All of the numbers in the following table come from calculations with HSE06, run in the unnamed code. They give the mean nearest-neighbour distance and formation energy of 11 crystals that contain selenium.

```
crystal        structure  mean nearest-neighbour distance (Å)  formation energy (eV/atom)
Sn2SeS3             R-3m                                 2.59                      -0.415
Sn4TeSeS6            R3m                                 2.61                      -0.367
InAuSe2             R-3m                                 2.80                      -0.230
Ga2Cu2SeS3            C2                                 2.32                      -0.707
Cd4SeS3             Pmm2                                 2.56                      -0.778
GeSn2Te2Se2         C2/m                                 2.87                      -0.171
InAgSeS             P3m1                                 2.74                      -0.447
AlAgSeS       I2_12_12_1                                 2.38                      -0.833
La2SeNF             C2/m                                 2.53                      -2.591
Zn2SeS              C2/m                                 2.53                      -0.591
Ba2Fe2Se2OF2      I4/mmm                                 2.48                      -2.381
```

There is a clear trend between the mean nearest-neighbour distance and the formation energy. On the whole, the crystals with a larger mean nearest-neighbour distance also show a higher formation energy. We should not expect the rule to hold for every pair. For La2SeNF and Ga2Cu2SeS3, the mean nearest-neighbour distance values are 2.53 Å and 2.32 Å, so La2SeNF has the larger one, but the formation energy values are -2.591 eV/atom and -0.707 eV/atom, and the formation energy of La2SeNF is lower. Of all the crystals listed, GeSn2Te2Se2 has the largest mean nearest-neighbour distance (2.87 Å) and Ga2Cu2SeS3 the smallest (2.32 Å).